The table holds surface energy, ionisation energy and minimum direct gap for 11 films with (11-20) faces that contain selenium. The values come from PBE calculations run in CP2K 2026.2.

\begin{tabular}{lrrrrr}
\hline
crystal & crystal structure & film & surface energy (J/m²) & ionisation energy (eV) & minimum direct gap (eV) \\
\hline
MgPbSeS(11-20) & R3m & 6.1 Å & 0.5 & 4.51 & 0.798 \\
PdTeSe(11-20) & P3m1 & 3.9 Å & 0.4 & 4.51 & 0.809 \\
Ge2SnTe2Se(11-20) & P3m1 & 8.4 Å & 0.2 & 4.89 & 0.876 \\
LiGaSe2(11-20) & R3m & 12.2 Å & 0.2 & 5.53 & 0.910 \\
SnPbSe2(11-20) & R-3m & 8.7 Å & 0.2 & 4.64 & 0.984 \\
ZnHgSe2(11-20) & R3m & 8.5 Å & 0.2 & 5.62 & 1.052 \\
InCuSe2(11-20) & R3m & 4.2 Å & 0.2 & 5.33 & 1.160 \\
CdHgSeS(11-20) & R3m & 6.5 Å & 0.3 & 5.55 & 1.269 \\
ZnCdSeS(11-20) & R3m & 6.1 Å & 0.3 & 5.83 & 1.802 \\
Cd5SeS4(11-20) & R3m & 4.2 Å & 0.3 & 5.94 & 2.165 \\
LuYSe2F2(11-20) & R-3m & 4.0 Å & 0.4 & 6.34 & 2.810 \\
\hline
\end{tabular}

Of all entries, LuYSe2F2(11-20) has the largest minimum direct gap, at 2.810 eV, and MgPbSeS(11-20) the smallest, at 0.798 eV. Crystals with a larger minimum direct gap mostly have a higher ionisation energy as well.

SnPbSe2(11-20) goes against this: its minimum direct gap is larger than that of Ge2SnTe2Se(11-20) (0.984 eV against 0.876 eV), yet its ionisation energy is lower (4.64 eV against 4.89 eV). The mean minimum direct gap is 1.745 eV among the 3 crystals that contain cadmium and 1.175 eV among the rest.